## Density, transverse speed of sound and elastic constant C13 of crystals that contain mercury

The table lists the density, transverse speed of sound and elastic constant C13 of 16 crystals that contain mercury, as calculated with Stillinger-Weber in LAMMPS.

```json
[
  {"crystal": "Cd2Hg3Se2S3 (R3m)", "density (g/cm³)": 6.86, "transverse speed of sound (km/s)": 2.003, "C13 (GPa)": 37.9},
  {"crystal": "Cd3Hg3Te5Se (P3m1)", "density (g/cm³)": 6.99, "transverse speed of sound (km/s)": 1.611, "C13 (GPa)": 29.8},
  {"crystal": "CdHg2Te3 (P3m1)", "density (g/cm³)": 7.34, "transverse speed of sound (km/s)": 1.483, "C13 (GPa)": 29.4},
  {"crystal": "Zn2HgTe3 (I-4m2)", "density (g/cm³)": 6.57, "transverse speed of sound (km/s)": 1.641, "C13 (GPa)": 38.0},
  {"crystal": "Zn3Hg3Se5S (P3m1)", "density (g/cm³)": 6.83, "transverse speed of sound (km/s)": 1.893, "C13 (GPa)": 42.8},
  {"crystal": "Hg5Te4Se (I-4)", "density (g/cm³)": 8.13, "transverse speed of sound (km/s)": 1.363, "C13 (GPa)": 36.5},
  {"crystal": "Zn4HgTe5 (R3m)", "density (g/cm³)": 6.22, "transverse speed of sound (km/s)": 1.735, "C13 (GPa)": 34.4},
  {"crystal": "CdHg6Te4Se3 (R3m)", "density (g/cm³)": 7.82, "transverse speed of sound (km/s)": 1.459, "C13 (GPa)": 32.3},
  {"crystal": "Hg4TeSe2S (P3m1)", "density (g/cm³)": 8.14, "transverse speed of sound (km/s)": 1.455, "C13 (GPa)": 37.8},
  {"crystal": "CdHg5Te6 (P31m)", "density (g/cm³)": 7.71, "transverse speed of sound (km/s)": 1.407, "C13 (GPa)": 30.0},
  {"crystal": "Cd5HgSe2S4 (P3m1)", "density (g/cm³)": 5.62, "transverse speed of sound (km/s)": 2.478, "C13 (GPa)": 32.8},
  {"crystal": "Cd3Hg2Te5 (R3m)", "density (g/cm³)": 6.75, "transverse speed of sound (km/s)": 1.613, "C13 (GPa)": 28.5},
  {"crystal": "Hg6TeS5 (P3m1)", "density (g/cm³)": 7.84, "transverse speed of sound (km/s)": 1.629, "C13 (GPa)": 46.8},
  {"crystal": "Cd2HgTeS2 (P3m1)", "density (g/cm³)": 6.22, "transverse speed of sound (km/s)": 2.048, "C13 (GPa)": 35.5},
  {"crystal": "Zn3Hg3Te5S (P3m1)", "density (g/cm³)": 6.97, "transverse speed of sound (km/s)": 1.525, "C13 (GPa)": 36.7},
  {"crystal": "Cd5HgTe3S3 (P3m1)", "density (g/cm³)": 5.90, "transverse speed of sound (km/s)": 2.023, "C13 (GPa)": 32.0}
]
```

The transverse speed of sound ranges from 1.363 km/s for Hg5Te4Se to 2.478 km/s for Cd5HgSe2S4. Where the density is higher, the transverse speed of sound is, as a rule, lower. Against this trend, the transverse speed of sound of Cd2Hg3Se2S3 (2.003 km/s) is higher than that of Zn2HgTe3 (1.641 km/s), even though the density of Cd2Hg3Se2S3 (6.86 g/cm³) is higher than that of Zn2HgTe3 (6.57 g/cm³).